**Minimum direct gap and volume per atom for crystals of space group Fm-3m**

This page gathers minimum direct gap and volume per atom for 13 crystals of space group Fm-3m. None of these numbers are measured. They come from r2SCAN calculations run in VASP 6.6.1. Unlike the other columns, the mean atomic mass is taken from the formula and not from the calculations.

\begin{tabular}{lrrr}
\hline
crystal & minimum direct gap (eV) & mean atomic mass (u) & volume per atom (Å³) \\
\hline
Cs3As & 1.47 & 118.41 & 43.5 \\
Cs2KScI6 & 2.75 & 111.13 & 48.0 \\
K2AgSbBr6 & 2.20 & 78.72 & 34.5 \\
K2SnBr6 & 1.61 & 75.15 & 33.4 \\
HfTiPb2O6 & 2.95 & 73.68 & 13.0 \\
ScTaPb2O6 & 3.06 & 73.63 & 13.4 \\
Cs2GeCl6 & 2.66 & 61.24 & 30.5 \\
Ba2NbInO6 & 4.08 & 57.84 & 14.4 \\
Rb2ZrCl6 & 4.02 & 52.76 & 29.4 \\
K2TeCl6 & 2.96 & 46.50 & 29.0 \\
NbVAg2O6 & 0.61 & 45.56 & 11.5 \\
Rb2NaScF6 & 7.76 & 35.29 & 15.7 \\
Ca2OsH6 & 3.07 & 30.71 & 10.5 \\
\hline
\end{tabular}

The largest volume per atom in the table belongs to Cs2KScI6 (48.0 Å³). The smallest volume per atom belongs to Ca2OsH6 (10.5 Å³). Crystals with a larger volume per atom tend to have a higher mean atomic mass as well, though not in every case. Compare Rb2ZrCl6 with HfTiPb2O6: Rb2ZrCl6 has a larger volume per atom (29.4 Å³ versus 13.0 Å³), and still its mean atomic mass of 52.76 u is lower than the 73.68 u of HfTiPb2O6. The mean volume per atom is 40.7 Å³ for the 3 crystals that contain caesium and 20.5 Å³ for all others.